### Computed c-axis Drude plasma energy, c-axis phonon-limited resistivity at 300 K and elastic constant C13 for crystals that contain lanthanum

Calculations with PBEsol, carried out in the unnamed code, provided the c-axis Drude plasma energy, c-axis phonon-limited resistivity at 300 K and elastic constant C13 of the 9 crystals that contain lanthanum given in the table.

```
crystal   structure  c-axis Drude plasma energy (eV)  c-axis phonon-limited resistivity at 300 K (μΩ cm)  C13 (GPa)
LaCu2        P6/mmm                            4.295                                                  27       55.9
LaRuC        P4/nmm                            3.602                                                  69       36.4
LaCd2Ge2      P-3m1                            4.846                                                  19       47.3
LaMg2Ge2      P-3m1                            4.254                                                  21       42.1
LaSi2Ge2      P-3m1                            4.945                                                  41       52.4
LaAlGa        P-6m2                            3.018                                                  80       40.9
LaGa3Pt        I4mm                            4.094                                                  35       84.1
LaI       NiAs type                            2.143                                                  60       38.6
LaGaRu       P4/nmm                            2.578                                                  54       27.7
```

The elastic constant C13 is highest for LaGa3Pt (84.1 GPa) and lowest for LaGaRu (27.7 GPa). Where the c-axis Drude plasma energy is higher, the elastic constant C13 is mostly higher too. An exception to this trend is LaCd2Ge2: its c-axis Drude plasma energy is higher than that of LaGa3Pt (4.846 eV vs 4.094 eV), yet its elastic constant C13 is lower (47.3 GPa vs 84.1 GPa).